Distance to the site's neighbours and change in volume per atom for a set of point defects in crystals that contain selenium

This table contains distance to the site's neighbours and change in volume per atom of 7 point defects in crystals that contain selenium. The values come from SevenNet-l3i5+D3(BJ) calculations run in SevenNet.

```
crystal     crystal structure                                                                defect  mean distance to neighbours (Å)  change in volume (%)
PtSn3Se2S6                 Cm                                             I-doped, cell of 24 atoms                           2.9449                  3.45
GeSnSe3S                 P3m1  Bi-doped, −1.6% biaxial strain in the (0001) plane, cell of 24 atoms                           2.7341                 -0.42
Mg6SeS5                  P3m1                                            Sb-doped, cell of 48 atoms                           2.6495                  0.91
GaInSe2                P6_3mc  Ge-doped, −1.5% biaxial strain in the (0001) plane, cell of 32 atoms                           2.5665                  0.54
Se                     P3_121                                            As-doped, cell of 27 atoms                           2.5225                 -1.71
WMoTeSe3                 P3m1                                             S-doped, cell of 24 atoms                           2.4320                 -0.92
WMoSe2S2                   Pm                                                               12.5% N                           2.0803                 -0.83
```

Crystals with a larger change in volume per atom tend to have a larger distance to the site's neighbours as well. The tendency does not hold for WMoSe2S2 with 12.5% N compared with As-doped Se. With change in volume per atom values of -0.83 % and -1.71 %, their distances to the site's neighbours are 2.0803 Å and 2.5225 Å, so the distance to the site's neighbours of WMoSe2S2 with 12.5% N is smaller.